Longitudinal speed of sound, density and volume per atom for a set of crystals of two elements

Below are 13 crystals of two elements with their longitudinal speed of sound, density and volume per atom, as calculated using Quantum ESPRESSO 7.5 with WC. The mean atomic mass is not a calculated result. It follows directly from the formula.

| crystal | longitudinal speed of sound (km/s) | density (g/cm³) | volume per atom (Å³) | mean atomic mass (u) |
|---|---|---|---|---|
| HgSe (zinc blende) | 3.0 | 8.0 | 29.0 | 140 |
| YSb (rock salt) | 4.4 | 6.1 | 28.7 | 105 |
| TaC (rock salt) | 6.6 | 14.6 | 11.0 | 96 |
| TiPd3 (Cu3Au type) | 5.7 | 10.5 | 14.6 | 92 |
| GeSe (rock salt) | 4.8 | 5.8 | 21.6 | 76 |
| ZnSe (zinc blende) | 4.4 | 5.4 | 22.3 | 72 |
| ZrZn3 (Cu3Au type) | 4.9 | 7.5 | 16.0 | 72 |
| InN (rock salt) | 6.1 | 8.5 | 12.6 | 64 |
| TiZn3 (Cu3Au type) | 5.1 | 7.1 | 14.3 | 61 |
| Al2Co (antifluorite) | 6.8 | 4.3 | 14.7 | 38 |
| VC (rock salt) | 10.3 | 6.0 | 8.8 | 31 |
| ScN (rock salt) | 10.0 | 4.4 | 11.2 | 29 |
| SiO2 (P3_121) | 5.6 | 2.6 | 12.9 | 20 |

The highest longitudinal speed of sound in the table belongs to VC (10.3 km/s), the lowest to HgSe (3.0 km/s). As a general tendency, a larger volume per atom goes with a lower longitudinal speed of sound in this table. One exception: Al2Co has the larger volume per atom (14.7 Å³ against 12.9 Å³ for SiO2), yet its longitudinal speed of sound (6.8 km/s) is higher than that of SiO2 (5.6 km/s). Of the crystals in the table, 3 contain selenium. Their mean longitudinal speed of sound is 4.1 km/s, compared with 6.5 km/s for the remainder.